The table below lists the maximum atomic spin moment, gap between filled and empty levels and defect formation energy of 6 point defects in crystals that contain arsenic. All values were calculated with r2SCAN+D4 in the unnamed code.

| crystal | crystal structure | defect | max. spin moment of an atom (μB) | gap between filled and empty levels (eV) | defect formation energy (eV) |
|---|---|---|---|---|---|
| InAs | zinc blende | As vacancy, cell of 31 atoms | 0.05 | 0.00 | 2.27 |
| NaLiAsPN4 | I-4 | Li vacancy, cell of 31 atoms | 0.10 | 0.00 | 4.43 |
| Cu2AgAsS4 | I-42m | S-on-As antisite, cell of 40 atoms | 0.11 | 0.06 | 2.16 |
| RbAsF6 | R-3 | F vacancy, cell of 23 atoms | 0.12 | 1.64 | 4.33 |
| Ca2AsH | P4/mmm | H vacancy, cell of 31 atoms | 0.03 | 0.00 | 1.49 |
| In4AsPO10 | P1 | In vacancy (site 4 of 4), cell of 31 atoms | 0.09 | 0.22 | 5.58 |

The gap between filled and empty levels and the maximum atomic spin moment mostly move in the same direction. A crystal with a larger gap between filled and empty levels usually also has a larger maximum atomic spin moment. One exception: the In vacancy in In4AsPO10 has a larger gap between filled and empty levels than the Li vacancy in NaLiAsPN4 (0.22 eV against 0.00 eV), while the maximum atomic spin moment of the In vacancy in In4AsPO10 is smaller (0.09 μB against 0.10 μB). The defects are neutral, and their energies are given for atoms exchanged with the pure elements.